# Young's modulus, elastic constant C44, elastic constant C13 and elastic constant C33 for crystals that contain carbon

The data set covers 11 crystals that contain carbon. For each crystal it gives Young's modulus, elastic constant C44, elastic constant C13 and elastic constant C33, calculated with r2SCAN using VASP.

| crystal | structure | Young's modulus (GPa) | C44 (GPa) | C13 (GPa) | C33 (GPa) |
|---|---|---|---|---|---|
| Si2SnC3 | P6_3mc | 343.51 | 117.52 | 58.1 | 480 |
| Zr2CN | P4/mmm | 446.33 | 175.69 | 112.3 | 523 |
| ZrTiC2 | P4/mmm | 423.50 | 171.80 | 111.7 | 495 |
| InSiCN | P3m1 | 262.73 | 77.76 | 79.2 | 440 |
| Si5C | P3m1 | 179.58 | 71.04 | 55.1 | 285 |
| Si3C | P-4m2 | 232.51 | 127.64 | 82.3 | 262 |
| K2PtC2 | P-3m1 | 50.77 | 6.34 | 10.6 | 343 |
| SiC3 | P-4m2 | 631.88 | 320.68 | 134.5 | 700 |
| SiC | P3m1 | 430.42 | 134.85 | 37.0 | 561 |
| ZrTiCN | P4/mmm | 454.86 | 172.49 | 115.4 | 496 |
| MgSn3C4N8 | R-3m | 66.12 | 19.12 | 60.4 | 192 |

The Young's modulus ranges from 50.77 GPa for K2PtC2 to 631.88 GPa for SiC3. Where the elastic constant C44 is higher, the Young's modulus is usually higher too.

Zr2CN and ZrTiCN run against this tendency. The elastic constant C44 of Zr2CN is higher, at 175.69 GPa against 172.49 GPa. Yet its Young's modulus is lower, at 446.33 GPa against 454.86 GPa. For the 3 crystals that contain zirconium, the Young's modulus averages 441.56 GPa. For all others it averages 274.69 GPa.